The table below collects the band gaps for 19 crystals that contain calcium, computed with PBEsol in FLEUR MaX-R8.1. Just so it's clear where the structures come from, they had been relaxed with r2SCAN beforehand, not with the method used for these values. As for the mean atomic mass, that's read straight off the formula rather than computed.

| crystal | mean atomic mass (u) | band gap (eV) |
|---|---|---|
| CaAu5 (F-43m) | 170.8 | 0.000 |
| CaGa2 (P6_3/mmc) | 59.8 | 0.000 |
| Ca2Cu6P5 (I4/mmm) | 47.4 | 0.000 |
| Ca3Cd8 (Im-3m) | 92.7 | 0.000 |
| CaW2O6 (P-31m) | 56.0 | 0.000 |
| CaF2 (fluorite) | 26.0 | 7.176 |
| Ca3ZnO4 (Pm-3m) | 31.2 | 1.074 |
| Ca4PdO6 (R-3c) | 33.0 | 1.823 |
| CaTiO3 (P4mm) | 27.2 | 2.163 |
| Ba2SrCaNb2O9 (P-3m1) | 48.8 | 2.932 |
| CaIn2 (cubic Laves) | 89.9 | 0.000 |
| CaLiSn (P-6m2) | 55.2 | 0.000 |
| CaCu2S2 (I4/mmm) | 46.3 | 0.947 |
| CaIr2As2 (I4/mmm) | 114.9 | 0.000 |
| Ca2AlAgS4 (I-42m) | 42.9 | 1.891 |
| Ca2ZrTiO6 (P4/mmm) | 31.5 | 1.664 |
| CaZr2PbO6 (I-42m) | 52.6 | 3.268 |
| CaCl2 (fluorite) | 37.0 | 4.735 |
| Ca5SeS4 (C2/m) | 40.8 | 2.112 |

As a rough rule in this table, a higher mean atomic mass goes along with a smaller band gap, with some exceptions. Take CaZr2PbO6 and Ca3ZnO4, though. The mean atomic mass of CaZr2PbO6 is higher, 52.6 u to 31.2 u, but its band gap, at 3.268 eV, is larger than the 1.074 eV of Ca3ZnO4.